### Calculated Young's modulus and mean nearest-neighbour distance of crystals of the CsCl type

Below are Young's modulus and mean nearest-neighbour distance of 6 crystals of the CsCl type. All values were calculated with revPBE in SIESTA.

\begin{tabular}{lrr}
\hline
crystal & Young's modulus (GPa) & mean nearest-neighbour distance (Å) \\
\hline
TiRu & 274.9 & 2.685 \\
AlNi & 180.2 & 2.520 \\
ZnCu & 143.4 & 2.571 \\
YZn & 85.7 & 3.110 \\
ZnAu & 57.1 & 2.750 \\
BaSr & 32.8 & 4.173 \\
\hline
\end{tabular}

The mean nearest-neighbour distance is largest for BaSr, at 4.173 Å, and smallest for AlNi, at 2.520 Å. The Young's modulus and the mean nearest-neighbour distance tend to move in opposite directions: a higher Young's modulus mostly comes with a smaller mean nearest-neighbour distance. An exception: TiRu has a higher Young's modulus than AlNi (274.9 GPa against 180.2 GPa), while its mean nearest-neighbour distance is larger (2.685 Å against 2.520 Å).